## Table of maximum zone-centre phonon frequency without LO shift, lattice parameter a and minimum optical phonon frequency for crystals of space group P-43m that contain phosphorus

The table lists the maximum zone-centre phonon frequency without LO shift, lattice parameter a and minimum optical phonon frequency of 6 crystals of space group P-43m that contain phosphorus, calculated with SevenNet-0 in SevenNet.

| crystal | max. phonon at Γ, no LO shift (cm⁻¹) | a (Å) | min. optical phonon at Γ (cm⁻¹) |
|---|---|---|---|
| Na4Zn4AsP3 | 287.3 | 6.2175 | −66.8 |
| Zn4Cu4AsP3 | 271.9 | 5.7246 | −26.8 |
| Y3ZnTlP4 | 291.7 | 6.4792 | 46.4 |
| GaIn3P4 | 310.3 | 5.8446 | 71.8 |
| Y4ZnP4O | 475.1 | 5.9166 | 79.6 |
| Al4AsP3 | 383.1 | 5.5575 | 128.8 |

Al4AsP3 shows the highest minimum optical phonon frequency in the table (128.8 cm⁻¹), while Na4Zn4AsP3 shows the lowest minimum optical phonon frequency (−66.8 cm⁻¹). Where the minimum optical phonon frequency is higher, the maximum zone-centre phonon frequency without LO shift is usually higher too. Take Zn4Cu4AsP3 and Na4Zn4AsP3. The minimum optical phonon frequency of Zn4Cu4AsP3 is higher, −26.8 cm⁻¹ against −66.8 cm⁻¹, but its maximum zone-centre phonon frequency without LO shift, 271.9 cm⁻¹, is lower than that of Na4Zn4AsP3, 287.3 cm⁻¹. Imaginary phonon frequencies are listed as negative values in the table. Their presence shows that the structure is not stable in this form.